## Table of maximum zone-centre phonon frequency without LO shift and minimum direct gap: crystals that contain sulfur

The following table holds 8 crystals that contain sulfur together with their maximum zone-centre phonon frequency without LO shift and minimum direct gap, all calculated by me with r2SCAN in the unnamed plane-wave code.

```
crystal     structure  max. phonon at Γ, no LO shift (cm⁻¹)  minimum direct gap (eV)
ThCuAgS3         Cmcm                                 302.4                      2.1
HfSnS4            I-4                                 387.8                      2.1
AgSbS2            R3m                                 316.0                      1.3
ScPSe2S2           C2                                 569.1                      1.3
Cd5Se2S3          R3m                                 290.8                      1.2
Zn5Cd2Te6S        R3m                                 307.9                      0.7
Cd4Te2SeS        P3m1                                 268.3                      0.6
AlCuSeS           R3m                                 530.4                      0.5
```

No clear tendency links the maximum zone-centre phonon frequency without LO shift to the minimum direct gap among these crystals.